Calculated with PET-OMat-S in UPET 0.3.1, the bulk modulus, minimum optical phonon frequency, shear modulus and volume per atom of 12 crystals of space group C222 are collected in the table below.

```
crystal      bulk modulus (GPa)  min. optical phonon at Γ (cm⁻¹)  shear modulus (GPa)  volume per atom (Å³)
ZnPtSn8                    46.1                               40                 14.9                25.606
NiAuSn8                    49.4                               38                 15.6                24.984
HfNb2O6                    64.7                               65                  9.8                24.462
Ga6AsP5                    72.6                               86                 47.5                21.324
Si11Sn                     90.2                               22                 29.3                16.485
ZrTa2Si6                  161.4                              104                116.5                15.308
ZrTaNb2Si8                160.0                              114                117.5                15.193
V2Zn5Pt                   118.5                               50                 43.0                14.503
TaVSi4                    178.1                               89                129.3                13.817
ZrTi2NbO8                 173.9                               92                 37.5                13.013
HfTi2NbO8                 177.0                               98                 39.7                12.911
Co2NiCu2Ru3               193.6                               93                 88.8                12.219
```

Where the bulk modulus is higher, the volume per atom is usually smaller. ZrTa2Si6 and V2Zn5Pt run against this tendency: ZrTa2Si6 has the higher bulk modulus (161.4 GPa against 118.5 GPa), yet its volume per atom is larger, 15.308 Å³ against 14.503 Å³. A mean volume per atom of 22.358 Å³ holds for the 3 crystals that contain tin. The remaining ones average 15.861 Å³. The volume per atom ranges from 12.219 Å³ for Co2NiCu2Ru3 to 25.606 Å³ for ZnPtSn8.